# Calculated gap between filled and empty levels and distance to the site's neighbours, point defects in crystals that contain hafnium

We calculate gap between filled and empty levels and distance to the site's neighbours for 9 point defects in crystals that contain hafnium with r2SCAN, running the unnamed code, and list the results below.

```
crystal,crystal structure,defect,gap between filled and empty levels (eV),mean distance to neighbours (Å)
HfNb3O6,R-3,"Zr-doped, cell of 40 atoms",1.26,2.11
ZrHfTi2O8,Cmm2,25% V,0.67,1.96
Zr2HfTiO8,I-42m,"F-doped, cell of 24 atoms",0.37,2.03
Hf2SiGeO8,I-4m2,"Ta-doped, cell of 48 atoms",0.26,1.88
Hf3Ge3N8,Imm2,12.5% C,0.14,2.15
HfSe2,–,"Cl-doped, sheet, cell of 48 atoms",0.00,2.72
ZrHfO4,I-4m2,20% Y,0.00,2.24
Hf3N4,I-43d,"F-doped, cell of 28 atoms",0.00,2.56
ZrHf2TiO8,I-4,"Sc-doped, cell of 24 atoms",0.00,2.23
```

The distance to the site's neighbours and the gap between filled and empty levels tend to move in opposite directions: a larger distance to the site's neighbours usually comes with a smaller gap between filled and empty levels. Zr-doped HfNb3O6 and Ta-doped Hf2SiGeO8 do not fit the tendency. With the larger distance to the site's neighbours (2.11 Å against 1.88 Å), Zr-doped HfNb3O6 still has the larger gap between filled and empty levels (1.26 eV against 0.26 eV). Among these crystals, 6 contain oxygen. Their gap between filled and empty levels averages 0.43 eV, while the rest average 0.05 eV.